The density, shear modulus and mean nearest-neighbour distance of 14 crystals of space group C2 were obtained from SevenNet-l3i5 calculations performed with SevenNet 0.13.0 and are collected in the table.

| crystal | density (g/cm³) | shear modulus (GPa) | mean nearest-neighbour distance (Å) |
|---|---|---|---|
| Cs2AlGaS4 | 3.09 | 6 | 2.64 |
| Si4Se7S | 3.58 | 13 | 2.27 |
| AlFeN2O8 | 3.02 | 17 | 1.45 |
| Zn2CuO3 | 5.50 | 19 | 1.98 |
| Mg3Si2GeP6 | 2.47 | 23 | 2.34 |
| Zn2Ge2As3P | 4.86 | 24 | 2.42 |
| Zr3Ge3N8 | 5.49 | 57 | 1.91 |
| YScTa2O8 | 7.20 | 59 | 1.97 |
| Li4ZrTiO6 | 3.76 | 59 | 2.03 |
| TiMoN | 7.19 | 86 | 2.07 |
| Nb4AsP3 | 6.76 | 97 | 2.55 |
| ZrHfN2 | 10.34 | 122 | 2.25 |
| Zr2HfTiN4 | 8.34 | 126 | 2.24 |
| Hf2Ta3WC6 | 13.85 | 147 | 2.22 |

A tendency is observed for the density to be higher where the shear modulus is higher. Not every pair fits. For Mg3Si2GeP6 the shear modulus is 23 GPa and the density is 2.47 g/cm³. For Si4Se7S they are 13 GPa and 3.58 g/cm³. The density of Mg3Si2GeP6 is lower, although its shear modulus is higher. The mean shear modulus is 132 GPa for the 3 crystals that contain hafnium and 42 GPa for those that do not.